## Densities of states near the Fermi level for a set of crystals that contain nitrogen

For 13 crystals that contain nitrogen, the densities of states near the Fermi level were calculated with PBE using FLEUR. The values are given below. The structures used were not relaxed with the present method but had been relaxed earlier with PBEsol. The column with the mean atomic mass is derived from the formula, not from the calculated results.

| crystal | mean atomic mass (u) | DOS within 0.2 eV of the Fermi level (states/eV per atom) |
|---|---|---|
| Ta2N (P-31m) | 125.30 | 0.35 |
| Ta2N (I4_1/amd) | 125.30 | 0.39 |
| Ta2NbCN2 (P-6m2) | 82.47 | 0.39 |
| NbRuN2 (I4_1/amd) | 55.50 | 0.64 |
| Cr2WN3 (P-6m2) | 54.98 | 0.71 |
| Nb2Cr2CN (P4mm) | 52.64 | 0.43 |
| HfTi3N4 (Pm-3m) | 47.26 | 0.42 |
| Zr2TiN3 (P-3m1) | 45.39 | 0.34 |
| Ti2MoCN2 (Imm2) | 38.62 | 0.41 |
| ZrTi2N3 (P-3m1) | 38.16 | 0.36 |
| NbCr4N5 (Immm) | 37.09 | 0.57 |
| Ti4VCN4 (Immm) | 31.04 | 0.46 |
| Ti5C2N3 (I4/mmm) | 30.54 | 0.34 |

When only the 3 crystals that contain chromium are considered, the mean density of states near the Fermi level is 0.57 states/eV per atom. The rest average 0.41 states/eV per atom. No consistent tendency linking density of states near the Fermi level to mean atomic mass can be made out from these data.